Below are the maximum gap near the Fermi level, maximum atomic spin moment and substitution energy of 7 point defects in crystals that contain caesium, all calculated with PBEsol using GPAW.

| crystal | crystal structure | defect | max. gap near the Fermi level (eV) | max. spin moment of an atom (μB) | substitution energy (eV) |
|---|---|---|---|---|---|
| CsICl2 | R-3m | Te-doped, cell of 32 atoms | 1.28 | 0.308 | 1.2 |
| Cs2PtH6 | Fm-3m | Fe-doped, cell of 36 atoms | 1.85 | 2.045 | 3.4 |
| Cs2ReCl6 | Fm-3m | W-doped, cell of 36 atoms | 0.72 | 2.121 | −0.7 |
| CsBr | CsCl type | Se-doped, cell of 32 atoms | 3.52 | 0.336 | 3.1 |
| Cs2SiF6 | Fm-3m | Ga-doped, cell of 36 atoms | 6.92 | 0.091 | 6.7 |
| Cs2IBr | I4/mmm | Se-doped, −0.8% biaxial strain in the (001) plane, cell of 32 atoms | 3.25 | 0.329 | 3.0 |
| CsCdBr3 | P6_3/mmc | Ag-doped, cell of 30 atoms | 2.19 | 0.282 | 2.1 |

Of the crystals in the table, Ga-doped Cs2SiF6 has the largest maximum gap near the Fermi level, at 6.92 eV, and W-doped Cs2ReCl6 has the smallest maximum gap near the Fermi level, at 0.72 eV. Where the substitution energy is higher, the maximum gap near the Fermi level is mostly larger too. Fe-doped Cs2PtH6 does not follow this: its substitution energy is higher than that of Se-doped Cs2IBr (3.4 eV against 3.0 eV), yet its maximum gap near the Fermi level is smaller (1.85 eV against 3.25 eV). All defects here are neutral. Their energies refer to atoms exchanged with the pure elements.